### Crystals of three elements: formation energy and minimum optical phonon frequency

This table contains 7 crystals of three elements and their formation energy and minimum optical phonon frequency, each calculated with LDA in SIESTA 5.4.2.

| crystal | structure | formation energy (eV/atom) | min. optical phonon at Γ (cm⁻¹) |
|---|---|---|---|
| Mg2PbP2 | P-4m2 | -0.263 | 74.78 |
| CuAuSn | I4/mmm | -0.074 | 55.11 |
| Sb2TeSe2 | R3m | -0.239 | 54.98 |
| Bi2Te2Se | R-3m | -0.304 | 42.94 |
| Sn4Se5S3 | P3m1 | -0.260 | -38.80 |
| BaInP | P6_3/mmc | -0.622 | -67.33 |
| Pb2SeO | P-4m2 | -0.454 | -162.98 |

As a rule, though with exceptions, the crystals with a higher formation energy also have a higher minimum optical phonon frequency. The tendency does not hold for Sb2TeSe2 and Mg2PbP2. Although Sb2TeSe2 has the higher formation energy, -0.239 eV/atom compared with -0.263 eV/atom, its minimum optical phonon frequency of 54.98 cm⁻¹ is lower than the 74.78 cm⁻¹ of Mg2PbP2.

Although Mg2PbP2 and Sn4Se5S3 differ little in formation energy, with -0.263 eV/atom and -0.260 eV/atom, the minimum optical phonon frequency is 74.78 cm⁻¹ for Mg2PbP2 and -38.80 cm⁻¹ for Sn4Se5S3. At -0.074 eV/atom, the formation energy of CuAuSn is the highest in the set. That of BaInP, -0.622 eV/atom, is the lowest. The phonon frequencies are tabulated with imaginary values given as negative numbers. Any negative entry therefore marks the structure as not stable in this form.